**Calculated maximum atomic spin moment and density of states near the Fermi level for crystals that contain iron**

Below are the maximum atomic spin moment and density of states near the Fermi level of 7 crystals that contain iron. They were calculated with FLEUR, using LDA (VWN). The crystal structures had been relaxed with rev-vdW-DF2 before these calculations. The mean atomic mass required no calculation. It was determined from the formula of each crystal.

```
crystal,structure,max. spin moment of an atom (μB),mean atomic mass (u),DOS within 0.2 eV of the Fermi level (states/eV per atom)
CdFeO2,P4/mmm,2.780,50,0.6
Ga2FeS4,P-3m1,3.184,46,0.7
FeCl2,CdI2 type,3.492,42,0.8
FeCl2,R-3m,3.491,42,0.8
FeCl2,P-3m1,3.492,42,0.8
FeBr2,CdI2 type,3.451,72,1.0
FeI2,CdI2 type,3.393,103,1.3
```

Mean atomic mass and maximum atomic spin moment tended to move in opposite directions: where the mean atomic mass was higher, the maximum atomic spin moment was mostly smaller. FeBr2 was an exception when compared with Ga2FeS4. Its mean atomic mass was higher, 72 u against 46 u, and yet its maximum atomic spin moment was larger, 3.451 μB against 3.184 μB.

The comparison of FeI2 with CdFeO2 gave another exception. FeI2 had the higher mean atomic mass, at 103 u against 50 u, and yet its maximum atomic spin moment was larger, at 3.393 μB against 2.780 μB. For FeCl2 (CdI2 type) 3.492 μB, FeBr2 3.451 μB, FeI2 3.393 μB, in which one element moved down its group, the maximum atomic spin moment went down at every step. The mean maximum atomic spin moment was 3.492 μB for the 3 crystals that contain chlorine, and 3.202 μB for the rest.